### Calculated volume per atom, minimum direct gap and density of crystals that contain silicon

We calculated the volume per atom, minimum direct gap and density of 10 crystals that contain silicon with PBE, running Quantum ESPRESSO, and the values are set out in the table below.

```json
[
  {"crystal": "SiC3", "structure": "P6_3mc", "volume per atom (Å³)": 8.185, "minimum direct gap (eV)": 3.5, "density (g/cm³)": 3.252},
  {"crystal": "Al2SiO5", "structure": "Cmcm", "volume per atom (Å³)": 9.525, "minimum direct gap (eV)": 5.5, "density (g/cm³)": 3.531},
  {"crystal": "Si3GeC4", "structure": "P3m1", "volume per atom (Å³)": 10.920, "minimum direct gap (eV)": 3.3, "density (g/cm³)": 3.895},
  {"crystal": "Zr2TiSiO8", "structure": "Cmm2", "volume per atom (Å³)": 11.092, "minimum direct gap (eV)": 2.2, "density (g/cm³)": 4.820},
  {"crystal": "GeSiC2", "structure": "P6_3mc", "volume per atom (Å³)": 11.326, "minimum direct gap (eV)": 3.2, "density (g/cm³)": 4.572},
  {"crystal": "SiGe3Sn2N8", "structure": "Pm", "volume per atom (Å³)": 13.630, "minimum direct gap (eV)": 1.2, "density (g/cm³)": 5.182},
  {"crystal": "SnSiO4", "structure": "P2", "volume per atom (Å³)": 15.822, "minimum direct gap (eV)": 2.7, "density (g/cm³)": 3.687},
  {"crystal": "Si11Ge", "structure": "P-4m2", "volume per atom (Å³)": 20.669, "minimum direct gap (eV)": 0.7, "density (g/cm³)": 2.555},
  {"crystal": "Ca2Si", "structure": "antifluorite", "volume per atom (Å³)": 30.631, "minimum direct gap (eV)": 0.6, "density (g/cm³)": 1.956},
  {"crystal": "Ba6SiTeN2", "structure": "P-6m2", "volume per atom (Å³)": 33.106, "minimum direct gap (eV)": 0.4, "density (g/cm³)": 5.054}
]
```

Where the minimum direct gap was larger, the volume per atom was mostly smaller. An exception was found in Al2SiO5 and SiC3. Although the minimum direct gap was larger for Al2SiO5 (5.5 eV) than for SiC3 (3.5 eV), the volume per atom of Al2SiO5 was larger: 9.525 Å³ against 8.185 Å³.